For 10 crystals of two elements, the density of states near the Fermi level, density and mean nearest-neighbour distance were calculated with BLYP using VASP and are given below. Mean atomic masses are obtained from the chemical formula, not from the calculations.

| crystal | structure | DOS within 0.2 eV of the Fermi level (states/eV per atom) | mean atomic mass (u) | density (g/cm³) | mean nearest-neighbour distance (Å) |
|---|---|---|---|---|---|
| YB6 | Pm-3m | 0.1 | 22 | 3.647 | 1.84 |
| LuB6 | Pm-3m | 0.1 | 34 | 5.764 | 1.83 |
| NbO2 | rutile | 0.6 | 42 | 5.606 | 2.05 |
| ZrC | rock salt | 0.2 | 52 | 6.339 | 2.38 |
| HfAl3 | I4/mmm | 0.3 | 65 | 5.994 | 2.82 |
| WB2 | P6/mmm | 0.5 | 68 | 12.327 | 1.98 |
| V3Ir | Pm-3n | 0.7 | 86 | 10.076 | 2.49 |
| V3Pt | Pm-3n | 1.6 | 87 | 9.962 | 2.51 |
| VMo7 | P4/mmm | 0.6 | 90 | 9.295 | 2.75 |
| NbMo5 | P4/mmm | 0.6 | 95 | 9.427 | 2.79 |

- HfAl3 shows the largest mean nearest-neighbour distance in the table, 2.82 Å, while LuB6 shows the smallest, 1.83 Å.
- In general, the mean atomic mass is higher where the mean nearest-neighbour distance is larger.
- HfAl3 and V3Pt run against this tendency. The mean nearest-neighbour distance is 2.82 Å for HfAl3 and 2.51 Å for V3Pt, but the mean atomic mass of HfAl3, 65 u, is lower than that of V3Pt, 87 u.

With BLYP, calculated volumes are usually a little too large, so the densities come out slightly low.